This table gives calculated band gap on the k-point mesh and maximum atomic spin moment for 10 crystals of space group P2_1. The method is r2SCAN, and the calculations were done in VASP 6.6.1. The structures come from an earlier relaxation with PBE+U. A gap below 0.1 eV counts as zero. Unlike the other columns, the mean atomic mass needs no calculation. The formula fixes it.

```
crystal,mean atomic mass (u),gap on the k-point mesh (eV),max. spin moment of an atom (μB)
Ca2Al3NiO8,24.8,1.57,2.0
NaCrAs2O7,30.6,2.29,2.9
Sr2Al3NiO8,31.6,1.67,2.0
RbMnPO4,33.6,3.00,4.5
Sr2FeCuF9,35.8,1.29,4.3
Ba2Al3NiO8,38.7,1.68,2.0
Ba2V2CrO9,40.9,0.31,1.1
Sr3CrGa2O8,41.6,0.36,2.0
FeI2O6,45.1,0.74,3.6
Ba2Ga3CoO8,47.9,0.78,3.0
```

As a rule here, the band gap on the k-point mesh is smaller in crystals whose mean atomic mass is higher. Not every crystal fits. RbMnPO4 has the higher mean atomic mass (33.6 u, against 24.8 u for Ca2Al3NiO8) but the larger band gap on the k-point mesh (3.00 eV, against 1.57 eV).